Below are the band gap, electron affinity and ionisation energy of 11 films that contain titanium. These were computed, not measured. We used PBE as run in CP2K. Before these calculations, the structures were relaxed with PBEsol.

| crystal | crystal structure | film | band gap (eV) | electron affinity (eV) | ionisation energy (eV) |
|---|---|---|---|---|---|
| KLaTi2O6(100) | I-42m | 10.9 Å | 2.41 | 3.72 | 6.125 |
| Cs2TiBr2Cl4(110) | Imm2 | 12.0 Å | 1.79 | 4.39 | 6.186 |
| ZrTiO4(100) | C2 | 7.3 Å | 3.08 | 4.53 | 7.608 |
| HfTiO4(010) | P2_12_12 | 7.6 Å | 2.63 | 3.82 | 6.451 |
| BaSrTiO4(100) | I4mm | 3.9 Å | 2.84 | 1.12 | 3.969 |
| TiSiC2(11-20) | P6_3mc | 7.9 Å | 0.92 | 3.24 | 4.166 |
| La2MgTiO6(010) | P2_1/c | 5.6 Å | 3.31 | 1.87 | 5.186 |
| Ti2GeO6(001) | C2 | 5.9 Å | 3.32 | 3.59 | 6.904 |
| TiO2(010) | Pbcn | 5.5 Å | 2.74 | 4.59 | 7.328 |
| TiZnO3(11-20) | R-3 | 10.1 Å | 2.58 | 4.43 | 7.016 |
| ZrTiS4(010) | P2_1/m | 5.5 Å | 0.52 | 5.67 | 6.192 |

Electron affinity and ionisation energy tended to rise together. A larger electron affinity usually came with a higher ionisation energy. The tendency failed for Cs2TiBr2Cl4(110) and Ti2GeO6(001). Cs2TiBr2Cl4(110) had a larger electron affinity (4.39 eV against 3.59 eV). But its ionisation energy of 6.186 eV was lower than the 6.904 eV of Ti2GeO6(001). The highest ionisation energy belonged to ZrTiO4(100). It came to 7.608 eV. The lowest belonged to BaSrTiO4(100), at 3.969 eV.